## Calculated volume per atom and density of crystals of two elements

Calculations with r2SCAN in the unnamed code provided the volume per atom and density of 10 crystals of two elements, which are presented in the following table. The mean atomic mass given in the table is not a calculated quantity. It follows directly from the chemical formula.

```
crystal,structure,mean atomic mass (u),volume per atom (Å³),density (g/cm³)
TlI,CsCl type,166,38.2,7.19
Pb2P,rutile,148,32.1,7.68
GaIn,zinc blende,92,30.3,5.06
MnS,wurtzite,43,22.5,3.21
SbP2,P4/nmm,61,20.8,4.88
Pt3Pb,Cu3Au type,198,17.1,19.18
Al2Cu,I4/mcm,39,14.4,4.52
AlCo,rock salt,43,13.3,5.37
AlCu,CsCl type,45,12.9,5.81
CaO,P4mm,28,12.2,3.81
```

TlI shows the largest volume per atom in the set, 38.2 Å³, while the smallest volume per atom, 12.2 Å³, is found for CaO. On the whole, a larger volume per atom is accompanied by a higher mean atomic mass.

One departure from the trend concerns GaIn and Pt3Pb. With 30.3 Å³ against 17.1 Å³, GaIn has the larger volume per atom, but its mean atomic mass (92 u) is lower than that of Pt3Pb (198 u). Al2Cu and AlCu likewise do not follow the tendency. Al2Cu shows the larger volume per atom, 14.4 Å³ compared with 12.9 Å³ for AlCu, but its mean atomic mass, 39 u, is lower than the 45 u of AlCu.